Work function and density of states near the Fermi level across films that contain titanium

For 12 films that contain titanium, we calculated the work function and density of states near the Fermi level. The calculations used LDA and were carried out in VASP.

| crystal | crystal structure | film | work function (eV) | DOS within 0.2 eV of the Fermi level (states/eV per atom) |
|---|---|---|---|---|
| ZrTi4N5(110) | I4/mmm | 4.3 Å | 3.004 | 0.53 |
| TiN(001) | rock salt | 16.8 Å | 3.221 | 0.40 |
| Ti2W7(001) | – | 14 Å, Ti at the surface | 3.714 | 0.82 |
| ZrTiSi2(010) | Pmc2_1 | 10.2 Å | 3.986 | 0.71 |
| TiB(001) | Pnma | 4.5 Å | 4.086 | 1.01 |
| Ti2Ag(110) | I4/mmm | 4.0 Å | 4.124 | 1.48 |
| ZrTiN2(10-10) | R-3m | 4.5 Å | 4.143 | 0.55 |
| Ti2Al3Si(001) | – | 12 Å, Si at the surface | 4.149 | 0.53 |
| TiTa3C3(11-20) | R3m | 4.6 Å | 4.187 | 0.70 |
| Ti2Al3Ga(001) | – | 12 Å, Ga at the surface | 4.433 | 0.48 |
| TiWC2(11-20) | R-3m | 4.5 Å | 4.548 | 0.50 |
| TiMnCo2(110) | Heusler | 4.0 Å | 4.570 | 1.18 |

The work function and the density of states near the Fermi level do not follow each other in any obvious way. The mean density of states near the Fermi level comes to 0.49 states/eV per atom for the 3 crystals that contain nitrogen. It comes to 0.82 states/eV per atom for all the others. The density of states near the Fermi level is highest for Ti2Ag(110) (1.48 states/eV per atom) and lowest for TiN(001) (0.40 states/eV per atom).